This page collects calculated elastic constant C44, elastic constant C12 and minimum optical phonon frequency for 9 crystals of space group P-3m1 that contain sulfur. The calculations used MACE-MPA-0 as implemented in MACE.

```
crystal	C44 (GPa)	C12 (GPa)	min. optical phonon at Γ (cm⁻¹)
Nb4CS2N	102	97.4	78.94
Sc3Sb2S	60	33.9	91.24
Y3Sb2S	56	34.7	76.84
Zn2PbS3	32	59.4	-93.12
Cd2PbS3	29	47.6	35.19
Mg2Cd4Se3S3	26	44.7	33.60
Hg2PbS3	4	62.8	-112.19
MgCu2SiS4	2	19.7	11.29
Ba2TiNbS6	0	36.0	-44.38
```

The highest minimum optical phonon frequency in the table belongs to Sc3Sb2S (91.24 cm⁻¹), the lowest to Hg2PbS3 (-112.19 cm⁻¹). The elastic constant C44 and the minimum optical phonon frequency tend to rise together: where the elastic constant C44 is higher, the minimum optical phonon frequency is usually higher.

Zn2PbS3 and Mg2Cd4Se3S3 break the pattern. Zn2PbS3 has the higher elastic constant C44, 32 GPa to 26 GPa, but its minimum optical phonon frequency is lower, -93.12 cm⁻¹ to 33.60 cm⁻¹. Averaged over the 3 crystals that contain lead, the minimum optical phonon frequency is -56.71 cm⁻¹. For the rest it is 41.25 cm⁻¹. In the series Zn2PbS3 -93.12 cm⁻¹, Cd2PbS3 35.19 cm⁻¹, Hg2PbS3 -112.19 cm⁻¹, the minimum optical phonon frequency does not change in one direction only. The table lists imaginary phonon frequencies as negative numbers. Where one appears, the structure is not stable in this form.